# Band gaps calculated for crystals that contain sulfur

The table gives the band gaps calculated for 13 crystals that contain sulfur. The calculations were performed with GPAW 26.7.0 at the PBE0@PBE level. The crystal structures had been relaxed beforehand with r2SCAN. The mean atomic mass in the table is not a result of the calculations but follows directly from the chemical formula.

| crystal | structure | band gap (eV) | mean atomic mass (u) |
|---|---|---|---|
| Na2GeS3 | Cmc2_1 | 4.3 | 35.80 |
| Mg2SeS | P4/mmm | 3.8 | 39.91 |
| ZrSO | half-Heusler | 3.3 | 46.43 |
| ZnS | P6_3mc | 4.1 | 48.72 |
| Ba2Li2CS | P-6m2 | 1.7 | 55.44 |
| Ag3PS4 | Pmn2_1 | 3.0 | 60.35 |
| Na3Y3Se5S | Cm | 3.6 | 63.55 |
| MgCd4HgSeS5 | Cm | 2.6 | 76.15 |
| Cd4SeS3 | Amm2 | 2.5 | 78.10 |
| Cd3SeS2 | Cm | 2.4 | 80.05 |
| Cd3HgS4 | P3m1 | 2.2 | 83.26 |
| InAgSeS | I2_12_12_1 | 1.8 | 83.43 |
| MgCd4HgSe4S2 | Cm | 2.2 | 87.88 |

Among the crystals considered, Na2GeS3 has the largest band gap, at 4.3 eV, while the smallest band gap, 1.7 eV, is obtained for Ba2Li2CS. A higher mean atomic mass is generally accompanied by a smaller band gap, although the trend is not strict. An exception is found for Cd4SeS3 and Ba2Li2CS. The mean atomic mass of Cd4SeS3 is higher (78.10 u against 55.44 u), yet its band gap is larger (2.5 eV against 1.7 eV). A mean band gap of 2.4 eV is obtained for the 5 crystals that contain cadmium, and one of 3.2 eV for the remaining crystals.